I ran PBEsol calculations in VASP on 13 crystals of four elements to get their transverse speed of sound, minimum direct gap and longitudinal speed of sound. The table gives the results.

```
crystal      structure  transverse speed of sound (km/s)  minimum direct gap (eV)  longitudinal speed of sound (km/s)
Sr2SiGeO6        Fm-3m                             4.875                     1.29                                8.07
SiGeSn2O8         P2/m                             4.305                     1.43                                7.80
K2NbBiO6         Fm-3m                             4.088                     0.49                                6.90
Li2TaSbO6          R-3                             4.008                     3.42                                6.73
Sc4ZnCdO8        F-43m                             3.716                     2.98                                7.22
AlGaIn2O6        P-6m2                             3.655                     2.11                                6.97
Al3CuP2Se2       P-4m2                             3.131                     0.90                                5.91
YGaInN3           P3m1                             3.058                     1.40                                6.14
Be3CdSe3S          R3m                             2.811                     2.52                                5.19
BaCaC2O6          R-3m                             2.408                     4.18                                5.11
TiPbTeO2          P4mm                             2.226                     0.72                                4.46
Mg3Zn2CdTe6       P31m                             1.748                     1.29                                3.57
Rb2K2Br2O       I4/mmm                             1.636                     0.95                                2.98
```

Of all entries, Sr2SiGeO6 comes out with the highest longitudinal speed of sound (8.07 km/s), while Rb2K2Br2O has the lowest (2.98 km/s). I see the longitudinal speed of sound and the transverse speed of sound rising together in most cases: a crystal with a higher longitudinal speed of sound usually has a higher transverse speed of sound. An exception I find is Sc4ZnCdO8, whose longitudinal speed of sound (7.22 km/s) is higher than that of K2NbBiO6 (6.90 km/s) while its transverse speed of sound (3.716 km/s) is lower than that of K2NbBiO6 (4.088 km/s).